The values below are calculated with PBE in CP2K and cover the effective electron mass, band gap and effective hole mass of 11 crystals that contain hafnium. Before these calculations, the crystal structures are relaxed with PBEsol. The mean atomic mass follows from the formula alone and is not a result of the calculations.

| crystal | structure | electron mass (mₑ) | band gap (eV) | mean atomic mass (u) | hole mass (mₑ) |
|---|---|---|---|---|---|
| Cs2HfS3 | P2_1/m | 0.69 | 1.526 | 90 | 0.97 |
| ZrHfPb2O6 | I4mm | 0.31 | 2.182 | 78 | 0.55 |
| HfO2 | fluorite | 0.82 | 4.047 | 70 | 0.73 |
| NaLaHf2O6 | I-42m | 1.06 | 4.127 | 61 | 1.24 |
| BaHfGa2O6 | I-42m | 0.41 | 2.703 | 55 | 1.02 |
| Hf2TiSnO8 | Immm | 0.76 | 1.920 | 54 | 1.87 |
| HfGe2SnO6 | P4/mmm | 0.29 | 1.465 | 54 | 1.63 |
| Hf2SiGeO8 | Pmmm | 0.34 | 1.571 | 49 | 2.28 |
| Zr3HfO8 | Pm | 1.77 | 4.266 | 48 | 2.21 |
| HfSi2O6 | C2 | 0.55 | 5.261 | 37 | 3.74 |
| HfTiSi2O8 | Imm2 | 1.99 | 1.833 | 34 | 1.69 |

In most cases, the crystal with the higher mean atomic mass has the smaller effective hole mass. Hf2SiGeO8 departs from this trend: its mean atomic mass is higher than that of HfTiSi2O8 (49 u against 34 u), yet its effective hole mass is larger (2.28 mₑ against 1.69 mₑ).

The 3 crystals that contain silicon have a mean effective hole mass of 2.57 mₑ, and the others one of 1.28 mₑ. HfSi2O6 has the largest effective hole mass in the table (3.74 mₑ), and ZrHfPb2O6 has the smallest effective hole mass (0.55 mₑ).